## Calculated elastic constant C12 and Debye temperature for crystals of three elements

We calculated elastic constant C12 and Debye temperature for 11 crystals of three elements with PBE, using the unnamed code, and put the results in the table below. The mean atomic mass follows directly from the chemical formula, so no calculation was needed for it.

```
crystal            C12 (GPa)  mean atomic mass (u)  elastic Debye temperature (K)
YInO3 (R32)            123.2                    50                          428.6
Li2TiAl (Heusler)       43.3                    22                          573.9
NdHS (P4/nmm)           51.2                    59                          356.5
ZrZnF6 (Fm-3m)          37.5                    34                          385.2
Nb2SiC (P4/mmm)        175.0                    56                          558.7
K6BiAs (P4/mmm)          1.0                    65                          147.8
AlGa3Sb4 (P-4m2)        17.0                    90                          251.8
ScBO3 (R-3c)           122.7                    21                          739.6
Lu2Ga8Cu (P4/mmm)       39.5                    88                          258.8
Zr3Si3N8 (P-6)         134.9                    34                          426.1
GeSnN2 (R-3m)           97.0                    55                          440.6
```

- The highest Debye temperature in the table belongs to ScBO3, at 739.6 K, and the lowest to K6BiAs, at 147.8 K.
- Debye temperature and mean atomic mass mostly pull in opposite directions in this table.
- Nb2SiC and ZrZnF6 don't follow the trend. The Debye temperature of Nb2SiC is 558.7 K, that of ZrZnF6 385.2 K, yet Nb2SiC has the higher mean atomic mass: 56 u against 34 u.